Here 12 crystals of space group P3m1 are listed with formation energy and mean nearest-neighbour distance. These values were calculated in SIESTA 5.4.2 with PBEsol.

| crystal | formation energy (eV/atom) | mean nearest-neighbour distance (Å) |
|---|---|---|
| Mg3CdTeS3 | −1.06 | 2.515 |
| LiInTeSe | −0.68 | 2.854 |
| Cd6SeS5 | −0.64 | 2.537 |
| Cd4SeS3 | −0.63 | 2.541 |
| ZnCdSe2 | −0.55 | 2.518 |
| Ti2AlPt | −0.46 | 2.696 |
| Ga3SbP2 | −0.24 | 2.411 |
| Li3Au5 | −0.20 | 2.719 |
| In3As2P | −0.19 | 2.602 |
| InAu2PdSb | −0.01 | 2.770 |
| AgSbSe2 | −0.01 | 2.634 |
| Si7Ge2Sn7 | 0.16 | 2.537 |

Of the crystals in the table, Si7Ge2Sn7 has the highest formation energy, at 0.16 eV/atom. The lowest formation energy belongs to Mg3CdTeS3, at −1.06 eV/atom. Across this table, knowing the mean nearest-neighbour distance of a crystal says little about its formation energy.